### Maximum zone-centre phonon frequency without LO shift and minimum optical phonon frequency computed for crystals that contain bismuth

Listed below are maximum zone-centre phonon frequency without LO shift and minimum optical phonon frequency for 20 crystals that contain bismuth. None of the values is measured, since all come from PET-OMAD-S calculations in UPET.

| crystal | max. phonon at Γ, no LO shift (cm⁻¹) | min. optical phonon at Γ (cm⁻¹) |
|---|---|---|
| NbBiO4 (P-4m2) | 577 | −172.9 |
| Sc2GaBiN4 (C2/m) | 612 | −138.6 |
| Ba2YBiO6 (Fm-3m) | 695 | −114.3 |
| V6BiN2 (P312) | 643 | −95.3 |
| SnBiSbTe4 (I-4m2) | 109 | −56.2 |
| BiSbTe3 (Immm) | 144 | 13.3 |
| Ga2InBi3 (P3m1) | 170 | 21.1 |
| NbBiTe4 (Pmn2_1) | 205 | 21.1 |
| Li2PbBiSb (P4mm) | 357 | 28.3 |
| Bi3Sb (Pm) | 114 | 30.4 |
| Sr2Hf2Pb2Bi (Cc) | 159 | 30.6 |
| Bi3SbTe3Se3 (Cm) | 167 | 33.2 |
| Bi4Sb (I4/mmm) | 75 | 35.4 |
| SrBiIO2 (Cmcm) | 508 | 52.3 |
| WBiAs (Pmn2_1) | 269 | 54.8 |
| Mg3Bi2 (P-3m1) | 223 | 54.9 |
| Nb6BiSb (Pm-3) | 224 | 93.1 |
| CaMg2BiP (P3m1) | 286 | 102.5 |
| Li2MgBi (P4/mmm) | 311 | 115.5 |
| Li3Bi (Fm-3m) | 321 | 164.7 |

The maximum zone-centre phonon frequency without LO shift ranges from 75 cm⁻¹ for Bi4Sb to 695 cm⁻¹ for Ba2YBiO6. The table shows no clear relation between the minimum optical phonon frequency and the maximum zone-centre phonon frequency without LO shift. Crystals that contain oxygen number 3 in this table. Their mean maximum zone-centre phonon frequency without LO shift is 593 cm⁻¹, compared with 258 cm⁻¹ for the others. Where a frequency in the table is negative, it should be read as imaginary. The structure is then not stable in this form.